The numbers below are calculated, not measured: volume per atom and density for 8 crystals that contain platinum, obtained with PBE in the unnamed plane-wave code. Only the mean atomic mass is not a result of the calculations, since it is just the formula weight divided by the number of atoms.

| crystal | structure | volume per atom (Å³) | density (g/cm³) | mean atomic mass (u) |
|---|---|---|---|---|
| Ba3PtC | Pm-3m | 33.5 | 6.1 | 123.82 |
| BaPtPbSe3 | P-4m2 | 30.2 | 7.1 | 129.42 |
| PtOs2 | I4/mmm | 15.2 | 20.9 | 191.85 |
| PtGe | CsCl type | 16.2 | 13.7 | 133.86 |
| Pd3PtS8 | P-3m1 | 23.5 | 4.5 | 64.23 |
| In3AuPt | P4mm | 28.9 | 8.5 | 147.30 |
| PtMo3Ge | R-3c | 16.3 | 11.4 | 111.11 |
| Al2Pt | Pbam | 16.8 | 8.2 | 83.01 |

On the whole, density and volume per atom move in opposite directions here. Where the density is higher, the volume per atom is usually smaller. BaPtPbSe3 and Pd3PtS8 go against the trend. The density is higher for BaPtPbSe3 (7.1 g/cm³ versus 4.5 g/cm³), but the volume per atom of BaPtPbSe3 (30.2 Å³) is larger than that of Pd3PtS8 (23.5 Å³).

Why is BaPtPbSe3 denser than Pd3PtS8 when its volume per atom is larger? Its atoms are heavier, 129.42 u on average against 64.23 u, and that more than makes up for the extra volume. If you sort by density, PtOs2 comes out on top with 20.9 g/cm³ and Pd3PtS8 at the bottom with 4.5 g/cm³. As a rule, PBE overestimates volumes slightly, so the densities come out slightly low.